## Crystals of space group P2_1 compared by volume per atom and band gap

Collected below are 9 crystals of space group P2_1 and their volume per atom and band gap, each value the result of an r2SCAN calculation in GPAW.

```json
[
  {"crystal": "KAgGeS3", "volume per atom (Å³)": 25.28, "band gap (eV)": 2.3},
  {"crystal": "LiAgGeS3", "volume per atom (Å³)": 21.41, "band gap (eV)": 2.0},
  {"crystal": "NaAgGeS3", "volume per atom (Å³)": 23.80, "band gap (eV)": 1.8},
  {"crystal": "SiGe4Sn", "volume per atom (Å³)": 24.05, "band gap (eV)": 0.3},
  {"crystal": "Ru2SiGe", "volume per atom (Å³)": 13.71, "band gap (eV)": 0.2},
  {"crystal": "Co4Si3Ge", "volume per atom (Å³)": 11.81, "band gap (eV)": 0.0},
  {"crystal": "PdRuSiGe", "volume per atom (Å³)": 14.01, "band gap (eV)": 0.0},
  {"crystal": "NiPdSi2", "volume per atom (Å³)": 12.79, "band gap (eV)": 0.0},
  {"crystal": "Pd4Si3Ge", "volume per atom (Å³)": 15.18, "band gap (eV)": 0.0}
]
```

The band gap follows no single direction along LiAgGeS3 2.0 eV, NaAgGeS3 1.8 eV, KAgGeS3 2.3 eV, even though just one element moves down its group. As a rule, volume per atom and band gap rise together in this table.

SiGe4Sn and LiAgGeS3 go against this tendency. SiGe4Sn has the larger volume per atom (24.05 Å³ against 21.41 Å³), yet its band gap is smaller than that of LiAgGeS3: 0.3 eV compared with 2.0 eV. On average, the band gap comes to 2.0 eV for the 3 crystals that contain sulfur, and to 0.1 eV for the rest.